Calculated density and density of states near the Fermi level for crystals of space group Fm-3m

Listed below are 15 crystals of space group Fm-3m together with their density and density of states near the Fermi level, as obtained from calculations with PBEsol in Quantum ESPRESSO 7.5.

```
crystal     density (g/cm³)  DOS within 0.2 eV of the Fermi level (states/eV per atom)
Ru3Si                 10.41                                                       1.32
Cs2CoAgF6              5.51                                                       0.92
NaSr2OsS6              4.38                                                       0.88
CaLaNi2S6              4.53                                                       0.65
La2TiAlSe6             5.90                                                       0.58
Si3Sn                  4.80                                                       0.53
Cs2SBrF6               3.84                                                       0.40
TaW3                  18.96                                                       0.39
YPb2PS6                5.57                                                       0.36
BaLaFe2O6              7.00                                                       0.32
AlCu3                  7.57                                                       0.27
Cs2MnTlCl6             4.17                                                       0.22
Ag3Sn                 10.10                                                       0.22
Sr2TiNbO6              5.52                                                       0.20
K2MnAuF6               4.68                                                       0.14
```

No clear relation between density of states near the Fermi level and density can be seen in this table. The highest density in the table belongs to TaW3 (18.96 g/cm³), whereas the lowest density is found for Cs2SBrF6 (3.84 g/cm³).